### Reading a table of crystals of three elements: effective hole mass and effective electron mass

The effective hole mass and effective electron mass of 7 crystals of three elements appear in the table that follows. They come from calculations with r2SCAN, carried out in the unnamed plane-wave code. It should be borne in mind that the atomic positions and cell shapes come from a prior relaxation with LDA. The mean atomic mass is simply worked out from the formula, and so stands apart from the calculated values.

| crystal | structure | mean atomic mass (u) | hole mass (mₑ) | electron mass (mₑ) |
|---|---|---|---|---|
| Si3Ge3N8 | Imm2 | 29.59 | 0.757 | 0.36 |
| NbSbO4 | Cmmm | 46.44 | 0.830 | 0.25 |
| ZrHfO4 | P-4m2 | 55.62 | 1.161 | 0.85 |
| Zr3HfO8 | P-4m2 | 48.35 | 1.179 | 0.86 |
| NbAsO4 | Cmmm | 38.64 | 1.194 | 0.21 |
| Hf5GeN8 | I-4 | 76.94 | 3.111 | 1.17 |
| Ta3NbO10 | Pm | 56.84 | 4.870 | 0.74 |

The largest effective electron mass in the table belongs to Hf5GeN8, at 1.17 mₑ, and the smallest to NbAsO4, at 0.21 mₑ. Crystals with a higher mean atomic mass tend, on the whole, to have a larger effective electron mass as well. Compare Ta3NbO10 with Zr3HfO8. The mean atomic mass of Ta3NbO10 is higher (56.84 u against 48.35 u), while its effective electron mass is smaller (0.74 mₑ against 0.86 mₑ). Taking the 3 crystals that contain hafnium on their own, we find a mean effective electron mass of 0.96 mₑ. For the remainder the mean is 0.39 mₑ.